**Calculated density, formation energy, minimum direct gap and volume per atom of crystals that contain oxygen**

For this numerical experiment the density, formation energy, minimum direct gap and volume per atom of 10 crystals that contain oxygen were calculated with PBEsol, using VASP, and the results are collected in the following table.

| crystal | structure | density (g/cm³) | formation energy (eV/atom) | minimum direct gap (eV) | volume per atom (Å³) |
|---|---|---|---|---|---|
| Cd2H2BrClO2 | P3m1 | 5.03 | -1.1139 | 1.58 | 15.4 |
| Zn3CdO4 | Pm | 6.02 | -1.3487 | 0.25 | 12.9 |
| K2FeO3 | Cmcm | 2.85 | -1.4888 | 0.51 | 17.7 |
| BaSrPt2O6 | P-6m2 | 8.15 | -1.5758 | 1.91 | 14.5 |
| ScAl5Ag6O12 | P-31m | 6.21 | -2.0896 | 1.65 | 11.4 |
| K2Li8TaNbO10 | P1 | 3.97 | -2.3328 | 4.10 | 10.8 |
| TaNb2PO10 | P-4 | 5.25 | -2.6021 | 2.86 | 12.6 |
| La2MoO6 | P-31m | 6.01 | -2.7014 | 1.74 | 14.4 |
| KLiTa2O6 | Pmm2 | 6.66 | -2.7383 | 2.24 | 12.6 |
| LaYGa2O6 | R32 | 6.78 | -2.7888 | 3.90 | 11.3 |

On the whole, the formation energy is lower where the minimum direct gap is larger, even if not every pair of crystals follows this pattern. An exception to the trend appears when K2Li8TaNbO10 is compared with KLiTa2O6. The minimum direct gap of K2Li8TaNbO10, 4.10 eV, is larger than that of KLiTa2O6, 2.24 eV, and still its formation energy is higher, -2.3328 eV/atom against -2.7383 eV/atom. The mean minimum direct gap amounts to 3.07 eV among the 3 crystals that contain tantalum and to 1.65 eV among the remaining ones.